Below are 20 elemental crystals. Their density and volume per atom were computed at the PBE level with VASP.

```
crystal  structure  density (g/cm³)  volume per atom (Å³)
K             Imma              0.8                  78.5
Sr            P6mm              2.6                  55.2
In        P4_32_12              6.2                  30.9
Lu        I4_1/amd              9.5                  30.5
Cd           Im-3m              6.4                  29.2
Ge        P4_2/mmc              4.3                  28.0
Hf            Pmmn             13.2                  22.5
Si          P42_12              2.2                  21.7
Si              Pm              2.3                  20.2
Si            Ibca              2.5                  18.5
Nb            C2/m              8.5                  18.1
Au            Cmcm             18.2                  18.0
W             Cmce             17.9                  17.1
Zn             P-1              6.9                  15.7
V             Ia-3              5.4                  15.6
Cu            R-3c              8.5                  12.4
Cu            Immm              8.8                  12.0
Co        I4_1/amd              8.2                  12.0
C           P6_122              3.2                   6.2
C            P-4c2              3.4                   5.9
```

The volume per atom ranges from 5.9 Å³ for C (P-4c2) to 78.5 Å³ for K. So K has the largest value, and C (P-4c2) has the smallest. Now we compare the volume per atom with the density. In this table, no clear relation between them can be seen. The density follows from two numbers. One is the mean atomic mass in u. The other is the volume per atom in Å³. Their ratio, times 1.6605, gives the density in g/cm³.